The following table covers 8 sheets that contain tellurium. The density of states near the Fermi level and interlayer binding energy given there were calculated in VASP 6.6.1 with PBE+D3(BJ).

| crystal | form | DOS within 0.2 eV of the Fermi level (states/eV per atom) | binding energy of the two layers (J/m²) |
|---|---|---|---|
| Tl2GePbTe2 | turned 180°, Te over Pb | 0.11 | 0.3871 |
| HfTeS | parallel, S over S | 0.23 | 0.4137 |
| TaTeS | parallel, S over S | 0.71 | 0.6411 |
| ZrTe2 | parallel, Te over Te | 0.32 | 0.3134 |
| VTe2 | turned 180°, Te over a deeper Te | 0.62 | 0.5854 |
| HfTe2 | turned 180°, Te over Hf | 0.29 | 0.4492 |
| TiTe2 | parallel, Te over Ti | 0.49 | 0.5066 |
| Pt2TeSe | turned 180°, Se over Te | 0.45 | 0.6864 |

Crystals with a higher interlayer binding energy tend, on the whole, to have a higher density of states near the Fermi level as well. For HfTeS and ZrTe2 the tendency is reversed. The interlayer binding energy is 0.4137 J/m² for HfTeS and 0.3134 J/m² for ZrTe2, while the density of states near the Fermi level is 0.23 states/eV per atom and 0.32 states/eV per atom, so that the density of states near the Fermi level of HfTeS is lower despite its higher interlayer binding energy.

The tendency does not hold for Pt2TeSe and VTe2 either. Of these two, Pt2TeSe has the higher interlayer binding energy (0.6864 J/m² versus 0.5854 J/m²), and yet its density of states near the Fermi level of 0.45 states/eV per atom is lower than that of VTe2, which is 0.62 states/eV per atom. The highest interlayer binding energy belongs to Pt2TeSe (0.6864 J/m²), and the lowest interlayer binding energy to ZrTe2 (0.3134 J/m²).